Results for point defects in crystals that contain chlorine: change in volume per atom and distance to the site's neighbours

The table lists change in volume per atom and distance to the site's neighbours for 9 point defects in crystals that contain chlorine, calculated with PBE+D3(BJ) in GPAW.

| crystal | crystal structure | defect | change in volume (%) | mean distance to neighbours (Å) |
|---|---|---|---|---|
| AlCl3 | C2/m | 25% Zn, −1.5% biaxial strain in the (001) plane | 0.106 | 2.41 |
| LiCl | Immm | Se-doped, +1.6% biaxial strain in the (110) plane, cell of 32 atoms | 1.723 | 2.64 |
| Ru2Br5Cl | Amm2 | 20% S | -2.492 | 2.20 |
| ZrCl3 | P6_3/mcm | W-doped, cell of 24 atoms | -1.943 | 2.46 |
| CrAlCl2O2 | Pmm2 | 25% N | 0.206 | 1.94 |
| Cd2PCl | P3m1 | 16.7% Bi | 5.976 | 2.64 |
| ZrTiCl6 | P-31m | 16.7% Se | 2.862 | 2.49 |
| ZrHfBr3Cl3 | P31m | 16.7% Se | 1.179 | 2.55 |
| Cu2BrCl | P4_2cm | Ag-doped, cell of 32 atoms | 1.385 | 2.48 |

A larger change in volume per atom mostly goes with a larger distance to the site's neighbours in this table. CrAlCl2O2 with 25% N and W-doped ZrCl3 do not follow this tendency. CrAlCl2O2 with 25% N has the larger change in volume per atom (0.206 % against -1.943 %), but its distance to the site's neighbours is smaller (1.94 Å against 2.46 Å).